The formation energy, density and volume per atom shown for the following 10 crystals of space group R-3m were obtained by calculation, with PBEsol as the method and the unnamed code as the code. The column for mean atomic mass needs no calculation, since the formula determines it.

```
crystal	formation energy (eV/atom)	density (g/cm³)	volume per atom (Å³)	mean atomic mass (u)
InBP2	0.345	5.094	15.29	47
In2Co3P2	-0.172	7.426	14.96	67
Mg6CdO7	-2.501	4.451	9.87	26
MgPb6Se7	-0.625	7.924	27.25	130
Ag5I2N	0.342	7.793	21.50	101
SrNiF6	-2.447	4.471	12.08	33
Nb4C3	-0.624	7.904	12.24	58
Pt4GeSe5	-0.079	11.397	18.18	125
Pb8Te4Se3S	-0.451	8.314	30.42	152
Hf3Al4C6	-0.516	7.762	11.77	55
```

The volume per atom is largest for Pb8Te4Se3S and smallest for Mg6CdO7, with values of 30.42 Å³ and 9.87 Å³. As a rule, the mean atomic mass is higher where the volume per atom is larger, though the trend is not strict. Compare InBP2 with Nb4C3: the volume per atom is 15.29 Å³ for InBP2 and 12.24 Å³ for Nb4C3, so InBP2 has the larger volume per atom. Its mean atomic mass, however, is lower, 47 u against 58 u. The 3 crystals that contain selenium have a mean volume per atom of 25.28 Å³, while the others have a mean of 13.96 Å³.